## A table of minimum direct gap and mean nearest-neighbour distance for crystals that contain sulfur

For 8 crystals that contain sulfur, the table gives the minimum direct gap and mean nearest-neighbour distance. These are calculated values, obtained with PBE in VASP. Unlike the other columns, the mean atomic mass is taken from the formula rather than calculated.

| crystal | structure | minimum direct gap (eV) | mean nearest-neighbour distance (Å) | mean atomic mass (u) |
|---|---|---|---|---|
| Ba2TaSbS6 | R-3 | 0.69 | 2.618 | 76.97 |
| ZnCd5Se5S | Pm | 0.51 | 2.594 | 87.86 |
| HfSnS4 | I4_1/a | 0.52 | 2.495 | 70.91 |
| Mg6SeS5 | P3m1 | 2.69 | 2.473 | 32.09 |
| Mg3Zn2CdS6 | Pm | 2.11 | 2.416 | 42.37 |
| Li2ZnSnS4 | I-42m | 1.76 | 2.395 | 40.78 |
| TaVS5 | Pmn2_1 | 0.73 | 2.197 | 56.03 |
| SiGe3S8 | C2 | 2.04 | 2.194 | 41.87 |

In general, crystals with a higher mean atomic mass have a smaller minimum direct gap, although the relation is only approximate. Compare Mg3Zn2CdS6 and Li2ZnSnS4. The mean atomic mass is higher for Mg3Zn2CdS6 (42.37 u against 40.78 u), but the minimum direct gap of Mg3Zn2CdS6 is larger (2.11 eV against 1.76 eV), contrary to the trend.